**Minimum optical phonon frequency and maximum zone-centre phonon frequency without LO shift of crystals that contain tungsten**

The table below lists the minimum optical phonon frequency and maximum zone-centre phonon frequency without LO shift of 7 crystals that contain tungsten, calculated with PBE in Quantum ESPRESSO. The mean atomic mass is not a result of the calculations. It follows directly from the chemical formula.

| crystal | min. optical phonon at Γ (cm⁻¹) | mean atomic mass (u) | max. phonon at Γ, no LO shift (cm⁻¹) |
|---|---|---|---|
| WO3 (R-3c) | -281.06 | 57.96 | 1037.9 |
| MgZnW2O8 (P2) | 85.79 | 48.78 | 878.7 |
| WSiO4 (P-42_1m) | -145.40 | 45.99 | 847.2 |
| HfWN2 (P-6m2) | 123.66 | 97.59 | 570.3 |
| WMoSiC (Pmm2) | 119.65 | 79.97 | 552.9 |
| WMoN2 (P-6m2) | 109.71 | 76.95 | 497.8 |
| RuW2 (P-3m1) | 90.36 | 156.25 | 176.0 |

- Crystals with a higher mean atomic mass tend to have a higher minimum optical phonon frequency as well.
- Compare RuW2 and WMoSiC: the mean atomic mass is 156.25 u for RuW2 and 79.97 u for WMoSiC, so RuW2 has the higher mean atomic mass. Its minimum optical phonon frequency, however, is lower: 90.36 cm⁻¹ against 119.65 cm⁻¹.
- The minimum optical phonon frequency is highest for HfWN2 and lowest for WO3, at 123.66 cm⁻¹ and -281.06 cm⁻¹ respectively.
- Averaged over the 3 crystals that contain oxygen, the minimum optical phonon frequency is -113.56 cm⁻¹, compared with 110.84 cm⁻¹ for the remaining crystals.

In the table, a negative phonon frequency denotes an imaginary frequency. Its presence shows that the structure is not stable in this form.